## Computed band gaps of crystals that contain oxygen

The band gaps given here for 16 crystals that contain oxygen were obtained by calculation, using r2SCAN+D3(BJ) as implemented in VASP. The calculations use structures that had first been relaxed with PBE. Unlike the other columns, the mean atomic mass was not calculated but taken from the formula of each crystal.

| crystal | structure | mean atomic mass (u) | band gap (eV) |
|---|---|---|---|
| MgO | P6_3/mmc | 20.2 | 3.922 |
| AlGaO3 | R-3 | 28.9 | 4.481 |
| AlCuO2 | R-3m | 30.6 | 2.109 |
| RbNa3O2 | P6/mmm | 31.1 | 0.279 |
| CuO2 | Fd-3m | 31.8 | 0.000 |
| Mg3ZnCd2O6 | C2/m | 38.3 | 1.957 |
| ZnO | rock salt | 40.7 | 1.351 |
| GaCuO2 | P6_3/mmc | 41.3 | 1.069 |
| GaCuSn2O6 | R3 | 46.7 | 0.000 |
| ZnIn4CdO8 | F-43m | 54.6 | 1.548 |
| In2O3 | Pbcn | 55.5 | 1.321 |
| BaSrDySbO6 | F-43m | 60.5 | 0.000 |
| AuO2 | Fd-3m | 76.3 | 0.000 |
| Lu2O3 | P-3m1 | 79.6 | 4.751 |
| RbTlBi2O4 | C2 | 96.5 | 2.422 |
| Ba2I2O | Cmmm | 108.9 | 3.086 |

Knowing the mean atomic mass of a crystal in this set does not tell you much about its band gap.